### A table of crystals that contain tin: minimum direct gaps

Using r2SCAN+D3(BJ) in VASP 6.6.1, we calculated the minimum direct gaps of 10 crystals that contain tin, and the results are collected in the table below. Before any of these values were calculated, the structures were relaxed using PBE+D3(BJ). The mean atomic mass is given by the formula of each crystal, not by the calculations.

```
crystal    structure  minimum direct gap (eV)  mean atomic mass (u)
SnSe2      CdI2 type                    1.204                 92.22
SnSe2         P6_3mc                    0.808                 92.22
ZnSnSe2          R3m                    0.664                 85.51
SnS2            I4/m                    0.542                 60.94
ZnCdSn2O4       P4mm                    1.466                 59.90
BaSnF4        P4/nmm                    3.945                 55.34
ZnSnO2          Pmm2                    1.510                 54.02
ZnSnO2        P4/nmm                    1.642                 54.02
CaZnSn2O4       P4mm                    2.012                 50.86
MgSnO2            Cm                    2.849                 43.75
```

On the whole, crystals with a higher mean atomic mass have a smaller minimum direct gap, though the rule is not strict. One pair that breaks the pattern is SnSe2 (CdI2 type) and SnS2. Although SnSe2 (CdI2 type) has a higher mean atomic mass (92.22 u, compared with 60.94 u for SnS2), its minimum direct gap is larger (1.204 eV, compared with 0.542 eV). BaSnF4 and CaZnSn2O4 break the pattern too: BaSnF4 has the higher mean atomic mass (55.34 u against 50.86 u), yet its minimum direct gap, at 3.945 eV, is larger than that of CaZnSn2O4 (2.012 eV). A mean minimum direct gap of 0.892 eV for the 3 crystals that contain selenium compares with 1.995 eV for all the others.